The formation energy, volume per atom and density of 13 crystals that contain bismuth were calculated with r2SCAN, using the unnamed plane-wave code, and are given in the table. Mean atomic mass is taken from the formula alone.

```
crystal,structure,formation energy (eV/atom),volume per atom (Å³),mean atomic mass (u),density (g/cm³)
Ga2InBi3N6,P3m1,0.3177,16.5,80.44,8.113
AlGa2Bi2N5,I-4m2,0.0067,14.4,65.44,7.550
In6BiSb5,P-4m2,-0.2145,35.8,125.56,5.828
NaScBi2Sb2,Amm2,-0.3599,28.1,121.57,7.184
Li2AgBi,F-43m,-0.3903,19.6,82.68,7.012
Pt4BiSb7,R3,-0.4873,23.3,153.47,10.947
Li9Bi2Sb,Immm,-0.6598,18.4,50.18,4.536
InBiTeO2,I4mm,-1.0308,19.2,96.68,8.357
RuBiO3,R3c,-1.0369,12.1,71.61,9.810
BaBi,P-6m2,-1.0794,46.1,173.16,6.243
AlIrBi2O6,P4/mmm,-1.3567,11.6,73.32,10.462
MgBi2O6,P4_2/mnm,-1.3858,12.7,59.81,7.809
NbSn2BiO6,Amm2,-1.7467,16.6,63.53,6.363
```

Volume per atom spans from 11.6 Å³ for AlIrBi2O6 to 46.1 Å³ for BaBi. Mean atomic mass tends to be higher where volume per atom is larger. Li9Bi2Sb and AlIrBi2O6 go against this: Li9Bi2Sb has the larger volume per atom (18.4 Å³ against 11.6 Å³) but the lower mean atomic mass (50.18 u against 73.32 u). The 5 crystals that contain oxygen have a mean volume per atom of 14.4 Å³, the rest 25.3 Å³.